Volume per atom and Young's modulus of crystals that contain silver, calculated values

The table lists 10 crystals that contain silver. For each, the volume per atom and Young's modulus come from PET-OMAD-S calculations run in UPET 0.3.1.

| crystal | structure | volume per atom (Å³) | Young's modulus (GPa) |
|---|---|---|---|
| RbAg2I3 | Cmcm | 37.3 | 15.46 |
| CuAg3I4 | P-43m | 31.8 | 20.26 |
| NbAg3Te2S2 | Cmm2 | 28.5 | 33.26 |
| NbAg3TeS3 | R3m | 27.1 | 34.78 |
| CuAg5Sn6 | R-3 | 21.8 | 42.16 |
| Li4AlAgSn2 | C2/m | 19.0 | 44.68 |
| InAg3Au3Sn | P3m1 | 18.1 | 53.80 |
| Y3Mg3CuAg2 | Amm2 | 21.9 | 54.29 |
| AgPtBi2 | P-3m1 | 23.8 | 65.15 |
| Al3Ag | Cu3Au type | 16.3 | 88.70 |

The Young's modulus is highest for Al3Ag (88.70 GPa) and lowest for RbAg2I3 (15.46 GPa). On the whole, the Young's modulus is lower where the volume per atom is larger. Compare AgPtBi2 with Li4AlAgSn2: volume per atom 23.8 Å³ against 19.0 Å³, Young's modulus 65.15 GPa against 44.68 GPa. The volume per atom of AgPtBi2 is larger, and still its Young's modulus is higher.